Results for crystals that contain tantalum: density and volume per atom

For this report I calculated the density and volume per atom of 12 crystals that contain tantalum with PBE, using VASP 6.6.1, and the results are collected in the table. I added the mean atomic mass for comparison. It is taken from the formula and is not an output of the calculations.

| crystal | density (g/cm³) | mean atomic mass (u) | volume per atom (Å³) |
|---|---|---|---|
| TaPb2 (P6/mmm) | 13.12 | 198.4 | 25.1 |
| TaH3 (P6_3/m) | 10.01 | 46.0 | 7.6 |
| HfTa (Cmcm) | 14.24 | 179.7 | 20.9 |
| Ta3S4 (C2/m) | 9.10 | 95.9 | 17.5 |
| Li3Ta (P6_3/mmc) | 5.29 | 50.4 | 15.8 |
| Ta3BN3 (P4mm) | 11.96 | 85.1 | 11.8 |
| TaF4 (Im-3m) | 7.49 | 51.4 | 11.4 |
| Ta2H5 (I-4m2) | 8.96 | 52.4 | 9.7 |
| Ta4H3 (Pm-3m) | 15.18 | 103.8 | 11.4 |
| Ta2Si3 (C2/m) | 9.18 | 89.2 | 16.1 |
| TiTa7 (P4/mmm) | 15.03 | 164.3 | 18.1 |
| Hf2TaN4 (spinel) | 10.96 | 84.9 | 12.8 |

The density ranges from 5.29 g/cm³ for Li3Ta to 15.18 g/cm³ for Ta4H3. As far as I can see, the density tends to be higher where the mean atomic mass is higher, with some exceptions. For TaPb2 and Ta4H3, the relation is reversed. The mean atomic mass of TaPb2 is higher (198.4 u against 103.8 u), but its density is lower (13.12 g/cm³ against 15.18 g/cm³). At first it seemed odd to me that TaPb2 is less dense than Ta4H3 while having heavier atoms. The explanation is that the volume per atom is 25.1 Å³ in TaPb2 against 11.4 Å³ in Ta4H3, and density is mean atomic mass divided by volume per atom.